We calculated the band gap and ionisation energy of 8 sheets that contain tellurium with PBE, using Quantum ESPRESSO. The results are summarized in the table. All geometries had been relaxed with PBE+D3(BJ) prior to the calculations reported here.

| crystal | form | band gap (eV) | ionisation energy (eV) |
|---|---|---|---|
| BiSbTe3 | single layer | 0.87 | 5.1 |
| MnBi2Te2Se2 | single layer | 0.48 | 5.0 |
| Sc2Te3 | 3 layers | 0.26 | 5.2 |
| Hf3Te2SeS3 | single layer | 0.16 | 4.9 |
| Bi2Te3 | 2 layers | 0.56 | 5.0 |
| BiSbTeSe2 | 3 layers | 0.49 | 5.2 |
| Bi2TeSe2 | 2 layers | 0.72 | 5.5 |
| ZrTeSe | 3 layers | 0.25 | 5.5 |

The band gap is largest for BiSbTe3 and smallest for Hf3Te2SeS3, with values of 0.87 eV and 0.16 eV. The band gap does not follow the ionisation energy in any clear way across this set. The mean band gap is 0.62 eV among the 5 crystals that contain bismuth and 0.22 eV among those that do not.